### Band gaps of crystals of space group Cm that contain antimony

Below are the band gaps of 10 crystals of space group Cm that contain antimony. None of these numbers are measured. They come from LDA calculations done in SIESTA 5.4.2. For the structures themselves, a relaxation with PBE was done first, and these calculations start from it. Unlike the other columns, the mean atomic mass does not depend on the calculations. It is given by the formula.

\begin{tabular}{lrr}
\hline
crystal & mean atomic mass (u) & band gap (eV) \\
\hline
Al2Ga2Sb3As & 79.20 & 0.182 \\
Al2SbP & 51.67 & 0.767 \\
Al6SbAs4P & 51.19 & 1.245 \\
ScBSb2 & 74.82 & 0.000 \\
AlGaSbAs & 73.35 & 0.297 \\
SbAs6P5 & 60.51 & 0.000 \\
Pd3Rh3Bi5Sb & 149.55 & 0.000 \\
Bi5SbAs6 & 134.68 & 0.000 \\
Sn5SbAs6 & 97.07 & 0.000 \\
Al2Ga2SbAs3 & 67.49 & 0.263 \\
\hline
\end{tabular}

Splitting the table helps here: the 3 crystals that contain phosphorus average 0.671 eV in band gap, the others 0.106 eV. On the whole, the mean atomic mass goes down as the band gap goes up: where the band gap is larger, the mean atomic mass is usually lower. An example that does not fit is Al2Ga2Sb3As against SbAs6P5: 0.182 eV against 0.000 eV in band gap, but 79.20 u against 60.51 u in mean atomic mass, so the mean atomic mass of Al2Ga2Sb3As is higher.